### Calculated Poisson's ratio and band gap of crystals that contain oxygen

The following table gathers 15 crystals that contain oxygen, together with their Poisson's ratio and band gap as calculated at the PBEsol level in VASP.

```
crystal	Poisson's ratio	band gap (eV)
Ca3MgO4 (Pm-3m)	0.2165	3.42
BaCa3Sb2O (I4mm)	0.2393	0.64
Ba2SnPbO6 (P4/mmm)	0.2425	0.00
BaNaTa2O6 (P4/mmm)	0.2686	0.00
BaSrZr2O6 (Pmm2)	0.2704	3.19
Ca2ScBiO6 (R-3)	0.2734	2.29
Mg6WTeO12 (R-3)	0.2840	3.34
Sr2TiPbO6 (Fm-3m)	0.2917	1.92
LuAsO4 (I4_1/amd)	0.3091	3.66
TaGaO4 (P2/c)	0.3151	3.46
AlGaO3 (cubic perovskite)	0.3262	0.00
KAlO2 (Fd-3m)	0.3298	2.87
Sc2CdO4 (spinel)	0.3345	2.79
CaNbO3 (cubic perovskite)	0.3454	0.00
Ag3IO (Pm-3m)	0.4802	0.00
```

Of all the crystals here, Ag3IO has the highest Poisson's ratio (0.4802), while Ca3MgO4 has the lowest (0.2165). For this set of crystals, the band gap neither rises nor falls in any recognisable way with the Poisson's ratio.